# Crystals of 5 elements: effective electron mass and band gap

Here we consider 6 crystals of 5 elements and report their effective electron mass and band gap, which were calculated at the PBE+U level with VASP. Structural relaxation had been carried out beforehand with PBE, and these structures were used without change. The mean atomic mass is not a result of the calculations but follows directly from the chemical formula. Whether all of these crystals can be prepared is not something these calculations can show, and a number of them exist only on paper.

```
crystal,structure,mean atomic mass (u),electron mass (mₑ),band gap (eV)
MgH4BrClO2,Cm,19.52,0.40,4.40
MnH4BrClO2,Cm,22.92,0.39,3.58
BaSrZrTiO6,Pmmm,46.00,0.61,2.64
Ba2SrHfTi2O9,Cmmm,52.03,0.71,2.55
Ba2SrHf2TiO9,Cmmm,60.74,0.73,2.87
Rb3KNiHgO4,Amm2,61.88,0.68,2.24
```

A higher mean atomic mass generally goes along with a larger effective electron mass in this set. Among the departures from this tendency is MnH4BrClO2. Its mean atomic mass of 22.92 u exceeds the 19.52 u of MgH4BrClO2, whereas its effective electron mass (0.39 mₑ) is smaller than the 0.40 mₑ found for MgH4BrClO2. The largest effective electron mass in the table belongs to Ba2SrHf2TiO9 (0.73 mₑ), and the smallest to MnH4BrClO2 (0.39 mₑ).